A look at minimum optical phonon frequency, maximum zone-centre phonon frequency without LO shift and volume per atom in crystals that contain sulfur

For 10 crystals that contain sulfur, the minimum optical phonon frequency, maximum zone-centre phonon frequency without LO shift and volume per atom shown below come from calculations with PBE+D3(BJ), run in the unnamed plane-wave code.

<table>
<tr><th>crystal</th><th>structure</th><th>min. optical phonon at Γ (cm⁻¹)</th><th>max. phonon at Γ, no LO shift (cm⁻¹)</th><th>volume per atom (Å³)</th></tr>
<tr><td>MnS</td><td>P4/nmm</td><td>173.37</td><td>431.43</td><td>16.1</td></tr>
<tr><td>NbS2</td><td>P6_3/mmc</td><td>39.06</td><td>409.78</td><td>18.2</td></tr>
<tr><td>NbPtS4</td><td>P2/m</td><td>-151.87</td><td>335.84</td><td>18.9</td></tr>
<tr><td>VSnS4</td><td>P2/m</td><td>-68.11</td><td>334.38</td><td>19.5</td></tr>
<tr><td>Ge3Se2S4</td><td>P-3m1</td><td>23.22</td><td>388.43</td><td>20.3</td></tr>
<tr><td>PtSnSe2S2</td><td>Pm</td><td>91.35</td><td>306.94</td><td>21.2</td></tr>
<tr><td>NbSnSe2S2</td><td>P3m1</td><td>25.55</td><td>345.12</td><td>22.0</td></tr>
<tr><td>Sb2S3</td><td>Pnma</td><td>26.05</td><td>324.69</td><td>23.5</td></tr>
<tr><td>In4Te3S3</td><td>P2/m</td><td>-82.66</td><td>260.43</td><td>26.3</td></tr>
<tr><td>Bi2SeS2</td><td>P-3m1</td><td>-63.16</td><td>215.43</td><td>33.2</td></tr>
</table>

Bi2SeS2 tops the list for volume per atom with 33.2 Å³, while MnS comes last with 16.1 Å³. By and large, the higher the maximum zone-centre phonon frequency without LO shift, the smaller the volume per atom. Ge3Se2S4 and NbPtS4 go against this tendency. Ge3Se2S4 has the higher maximum zone-centre phonon frequency without LO shift (388.43 cm⁻¹ against 335.84 cm⁻¹), yet its volume per atom is larger than that of NbPtS4: 20.3 Å³ compared with 18.9 Å³. Any negative entry among these phonon frequencies should be read as an imaginary frequency. Its presence tells us that the crystal, arranged this way, is not stable.